### Calculated Poisson's ratio and bulk modulus of crystals that contain nickel

This table summarises the Poisson's ratio and bulk modulus of 14 crystals that contain nickel. Each value comes from a PET-OMat-S calculation run in UPET.

| crystal | structure | Poisson's ratio | bulk modulus (GPa) |
|---|---|---|---|
| Ni2Ir2SiGe | P4mm | 0.36 | 215 |
| Al4NiRu3 | Im-3m | 0.26 | 188 |
| Ta2Ni | I4/mcm | 0.34 | 204 |
| NbNi6Mo | P2_1/m | 0.32 | 219 |
| NiPtMo2 | Pmmm | 0.31 | 238 |
| Ni3RhRu | Cm | 0.30 | 224 |
| Al8Fe4Co3Ni | Pm-3m | 0.23 | 172 |
| NiCu2Sn | Amm2 | 0.33 | 126 |
| Ni3RuSi8 | C2/m | 0.38 | 158 |
| Al9CoNi5 | R3 | 0.25 | 133 |
| TiNi3Ir3W | Pmm2 | 0.29 | 255 |
| MnFeNi3Ir3 | P-4m2 | 0.22 | 164 |
| NiCu5Sn2 | Amm2 | 0.34 | 114 |
| Co3Ni3Pt | R3m | 0.30 | 207 |

There is no obvious connection between the Poisson's ratio and the bulk modulus of these crystals. The highest Poisson's ratio in the table belongs to Ni3RuSi8, at 0.38, and the lowest to MnFeNi3Ir3, at 0.22.